Below are 19 crystals that contain tellurium with their volume per atom, density and Debye temperature. We computed them with PET-OMAD-S, using UPET 0.3.1. The mean atomic mass was not computed. It is taken from each formula.

```
crystal	structure	volume per atom (Å³)	mean atomic mass (u)	density (g/cm³)	elastic Debye temperature (K)
Mg8TeSe4S3	R-3m	19.9	45.9	3.83	403
MgZn3Te2S2	P3m1	24.4	67.5	4.60	256
Zn4Te2SeS	R3m	24.3	78.5	5.36	256
Zn3BeTe4	P-43m	26.5	89.4	5.61	245
B2Te5	I4/m	25.4	94.2	6.15	235
Zn4Cd6Te3SeS6	P1	25.1	79.5	5.26	227
Te2Se7	P1	25.5	89.8	5.84	218
ZnBeCdTe3	Cc	27.7	94.9	5.69	215
Mg4TeSe2S	P3m1	26.8	51.9	3.21	211
TiSn3Te2Se2S4	C2/m	25.1	78.8	5.21	208
Pd4Te5Se3	R3	22.1	108.4	8.14	205
Zn2Cd2Te3Se	R3m	29.5	102.2	5.75	189
Sr3PbTe4	Pm-3m	35.4	122.6	5.75	188
NbCu3Te4	P-43m	25.3	99.2	6.51	188
Zn3Cd5Te8	Cm	31.8	111.2	5.81	180
ZnCd2Te3	P3m1	32.1	112.2	5.80	179
In2Ag2Te3S	C2	30.5	107.5	5.85	165
Cd2TeSe	R3m	31.1	107.8	5.75	165
Cd2Pb2TeSe2S	Pc	25.9	119.6	7.66	130
```

The Debye temperature is highest for Mg8TeSe4S3, with 403 K, and lowest for Cd2Pb2TeSe2S, with 130 K. Where the mean atomic mass is higher, the Debye temperature is usually lower. Zn3BeTe4 and Mg4TeSe2S break the trend. With 89.4 u, the mean atomic mass of Zn3BeTe4 is higher than the 51.9 u of Mg4TeSe2S. The Debye temperature of Zn3BeTe4 is higher, though: 245 K against 211 K. A further case is B2Te5 against TiSn3Te2Se2S4. With 94.2 u, B2Te5's mean atomic mass is higher than the 78.8 u of TiSn3Te2Se2S4. Even so, B2Te5's Debye temperature of 235 K is higher than the 208 K of TiSn3Te2Se2S4.